For 10 point defects in crystals that contain nitrogen, maximum atomic spin moment and maximum gap near the Fermi level as calculated with HSE06 using VASP. The structures used had been relaxed with r2SCAN.

```
crystal  crystal structure                                               defect  max. spin moment of an atom (μB)  max. gap near the Fermi level (eV)
BN                wurtzite                           Cl-doped, cell of 72 atoms                             0.199                                 4.8
AlN               wurtzite           close pair of Na dopants, cell of 48 atoms                             0.546                                 2.6
Si5GeN8                I-4  N vacancy (next to 1 Ge and 2 Si), cell of 27 atoms                             0.176                                 1.6
NaSi2N3             Cmc2_1                                             16.7% Cd                             0.329                                 3.0
InAlN2                P3m1                     N interstitial, cell of 37 atoms                             0.415                                 1.2
Si2GeN4                R3m                            C-doped, cell of 28 atoms                             0.348                                 2.0
GaN               wurtzite                                             5.56% Au                             0.543                                 1.2
Si3N4                I-43d                          N vacancy, cell of 27 atoms                             0.097                                 2.6
ScAlN2                R-3m                           Hg-doped, cell of 32 atoms                             0.121                                 0.7
CuPN2                I-42d                           Ga-doped, cell of 32 atoms                             0.227                                 2.7
```

Cl-doped BN tops the table in maximum gap near the Fermi level with 4.8 eV, and Hg-doped ScAlN2 comes last with 0.7 eV. Maximum gap near the Fermi level and maximum atomic spin moment show no clear relation in this table. The 3 crystals that contain aluminium have a mean maximum gap near the Fermi level of 1.5 eV, the others 2.6 eV.